### Computed Fermi velocity, density and density of states near the Fermi level for crystals of space group P4/mmm

Using the unnamed code with LDA, we computed the Fermi velocity, density and density of states near the Fermi level of 19 crystals of space group P4/mmm, and the table reports the results.

```json
[
  {"crystal": "MnFe3", "mean Fermi velocity (×10⁵ m/s)": 2.38, "density (g/cm³)": 8.91, "DOS within 0.2 eV of the Fermi level (states/eV per atom)": 1.1},
  {"crystal": "Mn2FeNi", "mean Fermi velocity (×10⁵ m/s)": 2.73, "density (g/cm³)": 9.44, "DOS within 0.2 eV of the Fermi level (states/eV per atom)": 1.3},
  {"crystal": "InAuO2", "mean Fermi velocity (×10⁵ m/s)": 2.98, "density (g/cm³)": 10.29, "DOS within 0.2 eV of the Fermi level (states/eV per atom)": 0.4},
  {"crystal": "FeNiPt2", "mean Fermi velocity (×10⁵ m/s)": 3.17, "density (g/cm³)": 16.33, "DOS within 0.2 eV of the Fermi level (states/eV per atom)": 1.0},
  {"crystal": "CoCuAg2", "mean Fermi velocity (×10⁵ m/s)": 3.20, "density (g/cm³)": 10.53, "DOS within 0.2 eV of the Fermi level (states/eV per atom)": 0.9},
  {"crystal": "Sc2GaCo", "mean Fermi velocity (×10⁵ m/s)": 3.74, "density (g/cm³)": 5.75, "DOS within 0.2 eV of the Fermi level (states/eV per atom)": 0.7},
  {"crystal": "Al2CoNi", "mean Fermi velocity (×10⁵ m/s)": 3.96, "density (g/cm³)": 6.39, "DOS within 0.2 eV of the Fermi level (states/eV per atom)": 0.5},
  {"crystal": "FeNi", "mean Fermi velocity (×10⁵ m/s)": 3.98, "density (g/cm³)": 9.21, "DOS within 0.2 eV of the Fermi level (states/eV per atom)": 0.7},
  {"crystal": "NiRu", "mean Fermi velocity (×10⁵ m/s)": 4.00, "density (g/cm³)": 11.40, "DOS within 0.2 eV of the Fermi level (states/eV per atom)": 1.3},
  {"crystal": "Al2CoCu", "mean Fermi velocity (×10⁵ m/s)": 4.62, "density (g/cm³)": 6.28, "DOS within 0.2 eV of the Fermi level (states/eV per atom)": 0.5},
  {"crystal": "ZrTiC2", "mean Fermi velocity (×10⁵ m/s)": 4.83, "density (g/cm³)": 6.05, "DOS within 0.2 eV of the Fermi level (states/eV per atom)": 0.2},
  {"crystal": "In2CoCu", "mean Fermi velocity (×10⁵ m/s)": 5.01, "density (g/cm³)": 9.82, "DOS within 0.2 eV of the Fermi level (states/eV per atom)": 0.5},
  {"crystal": "Ti2CN", "mean Fermi velocity (×10⁵ m/s)": 6.16, "density (g/cm³)": 5.40, "DOS within 0.2 eV of the Fermi level (states/eV per atom)": 0.3},
  {"crystal": "TiNbC2", "mean Fermi velocity (×10⁵ m/s)": 6.30, "density (g/cm³)": 6.64, "DOS within 0.2 eV of the Fermi level (states/eV per atom)": 0.3},
  {"crystal": "Hf2CN", "mean Fermi velocity (×10⁵ m/s)": 9.08, "density (g/cm³)": 13.76, "DOS within 0.2 eV of the Fermi level (states/eV per atom)": 0.2},
  {"crystal": "LiAg", "mean Fermi velocity (×10⁵ m/s)": 9.28, "density (g/cm³)": 6.73, "DOS within 0.2 eV of the Fermi level (states/eV per atom)": 0.3},
  {"crystal": "LiZn", "mean Fermi velocity (×10⁵ m/s)": 10.90, "density (g/cm³)": 4.59, "DOS within 0.2 eV of the Fermi level (states/eV per atom)": 0.3},
  {"crystal": "CdAg", "mean Fermi velocity (×10⁵ m/s)": 14.68, "density (g/cm³)": 10.53, "DOS within 0.2 eV of the Fermi level (states/eV per atom)": 0.2},
  {"crystal": "ZnAg", "mean Fermi velocity (×10⁵ m/s)": 14.70, "density (g/cm³)": 9.88, "DOS within 0.2 eV of the Fermi level (states/eV per atom)": 0.2}
]
```

The data give no clear sign that the density depends on the density of states near the Fermi level. The 3 crystals that contain titanium have a mean density of 6.03 g/cm³, the others one of 9.37 g/cm³. The highest density in the table belongs to FeNiPt2 (16.33 g/cm³), and the lowest to LiZn (4.59 g/cm³).